The band gaps of crystals that contain zinc

We calculated the band gaps of 9 crystals that contain zinc. The calculations used HSE12s and were run in the unnamed plane-wave code. All structures come from an earlier relaxation with r2SCAN. Unlike the other columns, the mean atomic mass was not calculated. It is taken from the formula.

```
crystal    structure  mean atomic mass (u)  band gap (eV)
Zn5Cd2Te7        R3m                103.21          1.895
Zn5Cd2Se7        R3m                 78.89          1.949
ZnAs            Pbca                 70.15          0.945
CdZnS2         I-42d                 60.48          2.721
Zn5Cd2S7         R3m                 55.44          2.681
ZnS              R3m                 48.72          3.603
MgZnS2         I-42d                 38.45          4.060
ZnGeO3           R3c                 37.20          4.170
ZnBeS2         I-42d                 34.63          4.192
```

The band gap is largest for ZnBeS2 (4.192 eV) and smallest for ZnAs (0.945 eV). Crystals with a higher mean atomic mass mostly have a smaller band gap. Zn5Cd2Te7 and ZnAs break the tendency. With 103.21 u, Zn5Cd2Te7 has a higher mean atomic mass than ZnAs, which has 70.15 u. Yet the band gap of Zn5Cd2Te7, 1.895 eV, is larger than that of ZnAs, 0.945 eV. The mean band gap is 3.451 eV for the 5 crystals that contain sulfur, and 2.240 eV for the others.